# Fermi velocity and mean nearest-neighbour distance for a set of crystals of two elements

The table below lists the Fermi velocity and mean nearest-neighbour distance of 15 crystals of two elements, all calculated at the r2SCAN level with VASP.

```json
[
  {"crystal": "CeZr3 (Cu3Au type)", "mean Fermi velocity (×10⁵ m/s)": 3.40, "mean nearest-neighbour distance (Å)": 3.25},
  {"crystal": "YAs (CsCl type)", "mean Fermi velocity (×10⁵ m/s)": 4.09, "mean nearest-neighbour distance (Å)": 3.09},
  {"crystal": "SrPd (Cmcm)", "mean Fermi velocity (×10⁵ m/s)": 3.37, "mean nearest-neighbour distance (Å)": 2.98},
  {"crystal": "Ta2Nb (CdI2 type)", "mean Fermi velocity (×10⁵ m/s)": 5.13, "mean nearest-neighbour distance (Å)": 2.96},
  {"crystal": "Ag3Au (Cu3Au type)", "mean Fermi velocity (×10⁵ m/s)": 11.04, "mean nearest-neighbour distance (Å)": 2.91},
  {"crystal": "MgZn (CsCl type)", "mean Fermi velocity (×10⁵ m/s)": 13.23, "mean nearest-neighbour distance (Å)": 2.82},
  {"crystal": "AuHg (NiAs type)", "mean Fermi velocity (×10⁵ m/s)": 12.13, "mean nearest-neighbour distance (Å)": 2.81},
  {"crystal": "NiAg3 (I4/mmm)", "mean Fermi velocity (×10⁵ m/s)": 6.23, "mean nearest-neighbour distance (Å)": 2.79},
  {"crystal": "RhTe (NiAs type)", "mean Fermi velocity (×10⁵ m/s)": 4.96, "mean nearest-neighbour distance (Å)": 2.73},
  {"crystal": "ReW2 (Fmmm)", "mean Fermi velocity (×10⁵ m/s)": 6.92, "mean nearest-neighbour distance (Å)": 2.71},
  {"crystal": "TiTc (CsCl type)", "mean Fermi velocity (×10⁵ m/s)": 6.05, "mean nearest-neighbour distance (Å)": 2.68},
  {"crystal": "AlMo (Cmme)", "mean Fermi velocity (×10⁵ m/s)": 4.97, "mean nearest-neighbour distance (Å)": 2.67},
  {"crystal": "Sr2N (R-3m)", "mean Fermi velocity (×10⁵ m/s)": 5.12, "mean nearest-neighbour distance (Å)": 2.61},
  {"crystal": "NbS (P6_3/mmc)", "mean Fermi velocity (×10⁵ m/s)": 3.74, "mean nearest-neighbour distance (Å)": 2.40},
  {"crystal": "SbO2 (fluorite)", "mean Fermi velocity (×10⁵ m/s)": 3.90, "mean nearest-neighbour distance (Å)": 2.27}
]
```

Of the crystals in the table, CeZr3 has the largest mean nearest-neighbour distance, at 3.25 Å, and SbO2 the smallest, at 2.27 Å. Within this table, the mean nearest-neighbour distance and the Fermi velocity show no clear relation to one another. A similar mean nearest-neighbour distance does not guarantee a similar Fermi velocity: MgZn (2.82 Å) and NiAg3 (2.79 Å) have Fermi velocities of 13.23 ×10⁵ m/s and 6.23 ×10⁵ m/s respectively.